This entry gives minimum direct gaps for 6 crystals that contain germanium. The values come from PBEsol calculations in SIESTA. Relaxation of the structures was done earlier, with r2SCAN. The column for mean atomic mass is not computed. It is taken from the chemical formula.

```json
[
  {"crystal": "Hf2GeSnO8 (P2)", "minimum direct gap (eV)": 3.1, "mean atomic mass (u)": 56},
  {"crystal": "Si5GeN8 (Pm)", "minimum direct gap (eV)": 4.1, "mean atomic mass (u)": 23},
  {"crystal": "SiGe (P2_1)", "minimum direct gap (eV)": 0.5, "mean atomic mass (u)": 50},
  {"crystal": "NbAlSiGeO8 (I-4m2)", "minimum direct gap (eV)": 3.6, "mean atomic mass (u)": 29},
  {"crystal": "Sc2GeTe4 (I-4m2)", "minimum direct gap (eV)": 0.2, "mean atomic mass (u)": 96},
  {"crystal": "Si2GeO6 (C222)", "minimum direct gap (eV)": 4.7, "mean atomic mass (u)": 25}
]
```

There is a tendency here. Crystals with a higher mean atomic mass usually have a smaller minimum direct gap. Compare Hf2GeSnO8 with SiGe. Hf2GeSnO8 has the higher mean atomic mass (56 u against 50 u), but its minimum direct gap is larger (3.1 eV against 0.5 eV). The minimum direct gap of Si2GeO6 is 4.7 eV, the largest here. The minimum direct gap of Sc2GeTe4 is 0.2 eV, the smallest here.